**Maximum zone-centre phonon frequencies without LO shift, crystals that contain phosphorus**

This table gives 8 crystals that contain phosphorus with their maximum zone-centre phonon frequencies without LO shift, calculated in the unnamed plane-wave code with r2SCAN. Mean atomic mass is not a calculated result. It follows from the formula.

| crystal | structure | mean atomic mass (u) | max. phonon at Γ, no LO shift (cm⁻¹) |
|---|---|---|---|
| Li3PS4 | I-42m | 23 | 535.4 |
| AlBP2 | P-4m2 | 25 | 671.9 |
| Al5GaP6 | Pmm2 | 33 | 463.5 |
| Ga2PN | Pmn2_1 | 46 | 580.1 |
| SiSnP2 | I-42d | 52 | 482.3 |
| In6AsP5 | C222 | 77 | 332.3 |
| LaP | rock salt | 85 | 157.8 |
| Sr2SnBiP2 | P4mm | 94 | 345.1 |

Maximum zone-centre phonon frequency without LO shift tends to be lower where mean atomic mass is higher. Compare AlBP2 and Li3PS4. AlBP2 has a higher mean atomic mass (25 u vs 23 u), but its maximum zone-centre phonon frequency without LO shift is higher: 671.9 cm⁻¹ vs 535.4 cm⁻¹. Of all entries, AlBP2 has the highest maximum zone-centre phonon frequency without LO shift, 671.9 cm⁻¹, and LaP the lowest maximum zone-centre phonon frequency without LO shift, 157.8 cm⁻¹.